Scope: 12 films with (001) faces. Quantities: mean nearest-neighbour distance and surface energy. Method: MACE-MPA-0, run in MACE.

```
crystal	crystal structure	film	mean nearest-neighbour distance (Å)	surface energy (J/m²)
NiSi(001)	Pnma	11.1 Å	2.29	1.89
ZrO2(001)	P4_2/mnm	4.9 Å	2.03	1.94
ScInO3(001)	C2/m	6.6 Å	2.13	0.73
ZrTa2C3(001)	I4/mmm	6.8 Å	2.22	2.15
CuAuSn2(001)	Pnnm	8.8 Å	2.70	0.62
LuNbO4(001)	P2/c	10.4 Å	1.96	0.91
Tc(001)	fcc	11.6 Å	2.65	2.60
AuSn4(001)	Ccce	12.9 Å	2.84	0.39
HfGeO4(001)	I4_1/a	10.6 Å	1.85	0.89
ZnSnO3(001)	C2/m	5.9 Å	1.96	0.66
YC2(001)	I4/mmm	6.1 Å	1.67	1.46
Ta3Si4Ge2(001)	C2	6.7 Å	2.62	1.62
```

The surface energy is highest for Tc(001), at 2.60 J/m², and lowest for AuSn4(001), at 0.39 J/m². In this table, the mean nearest-neighbour distance and the surface energy show no clear relation. Mean surface energy: 0.56 J/m² for the 3 crystals that contain tin, 1.58 J/m² for the rest. The mean nearest-neighbour distance of Tc(001), 2.65 Å, is close to that of Ta3Si4Ge2(001), 2.62 Å. Their surface energies differ clearly: 2.60 J/m² against 1.62 J/m².